The values in the following table, the volume per atom and net spin moment per atom of 6 crystals of space group Immm that contain molybdenum, were obtained from PBE calculations in VASP 6.6.1.

```
crystal,volume per atom (Å³),net moment per atom (μB)
YFe10Mo2,13.2,1.40
LuFe10Mo2,13.1,1.39
YCo10Mo2,12.7,0.96
Cr2MoN3,9.3,0.75
CrMoB4,8.4,0.27
Fe2MoB4,8.3,0.20
```

If we list the crystals by volume per atom and then by net spin moment per atom, the two lists are identical. The volume per atom ranges from 8.3 Å³ for Fe2MoB4 up to 13.2 Å³ for YFe10Mo2.